**Volume per atom and density for crystals that contain titanium**

Below are 19 crystals that contain titanium with their volume per atom and density. All values come from PBE calculations run in VASP.

| crystal | volume per atom (Å³) | density (g/cm³) |
|---|---|---|
| TiTa2W2 (Cm) | 17.006 | 15.18 |
| TiPdPt2 (P4mm) | 15.524 | 14.56 |
| Hf3Ti2Ta3 (Pmma) | 19.474 | 12.51 |
| ZrTiW2N2 (Amm2) | 13.335 | 11.10 |
| TiPt3Si3Ge (Pm) | 15.966 | 10.27 |
| TiAgPd2 (Pmmn) | 15.784 | 9.69 |
| ZrTiPb2O6 (I4/m) | 13.447 | 8.02 |
| TiVGe4 (F222) | 15.505 | 6.95 |
| Ti3Nb2N5 (R-3m) | 10.077 | 6.58 |
| Ti3Ag (Imm2) | 17.283 | 6.04 |
| Ti3PdSi2Ge2 (Pm) | 16.220 | 5.78 |
| TiCrCN (Pmmm) | 9.422 | 5.55 |
| ZrTi2NbB8 (Cmmm) | 9.194 | 5.51 |
| TiO (rock salt) | 9.836 | 5.39 |
| TiB (Pnma) | 10.656 | 4.57 |
| TiAl4Mo (Amm2) | 15.537 | 4.48 |
| TiSi2Ge4Sn (P-42m) | 24.491 | 4.35 |
| HfTi3S8 (Cmmm) | 20.571 | 3.89 |
| Rb2TiF6 (P-3m1) | 17.259 | 3.56 |

The density and the volume per atom show no clear relation in this table. Mean atomic mass (u) divided by volume per atom (Å³) gives density once multiplied by 1.6605, which converts the result to g/cm³.